Calculated minimum direct gap and electron affinity of films that contain germanium

Runs with r2SCAN+rVV10 in the unnamed plane-wave code give the minimum direct gap and electron affinity of 12 films that contain germanium shown below.

```
crystal            crystal structure              film  minimum direct gap (eV)  electron affinity (eV)
TiGeO4(100)                     Cmmm             6.4 Å                    3.249                     4.9
TiNiGe(110)             half-Heusler            11.9 Å                    0.298                     4.1
Si5Ge(11-20)                    P3m1   3.9 Å, H-capped                    2.366                     2.8
Si3Ge(11-20)                     R3m  15.5 Å, H-capped                    1.002                     3.7
HfGeO4(101)                   I4_1/a             4.4 Å                    4.205                     3.2
SiGeN2O(010)                      Cm             4.5 Å                    1.267                     5.3
ZrGe2O6(10-10)                 P-31m            12.7 Å                    3.451                     4.1
SiGeO4(110)                   I4_1md             6.5 Å                    3.808                     5.1
Si2Ge(11-20)                    P3m1   5.8 Å, H-capped                    1.719                     3.2
K2Ge2Pb2O7(10-10)                P-3            15.0 Å                    2.887                     2.2
Cu2GeSe2S(100)                Cmc2_1             5.8 Å                    1.216                     4.3
SiGe2Pb3C6(10-10)               P31m             5.2 Å                    0.202                     4.5
```

The electron affinity and the minimum direct gap show no clear relation here.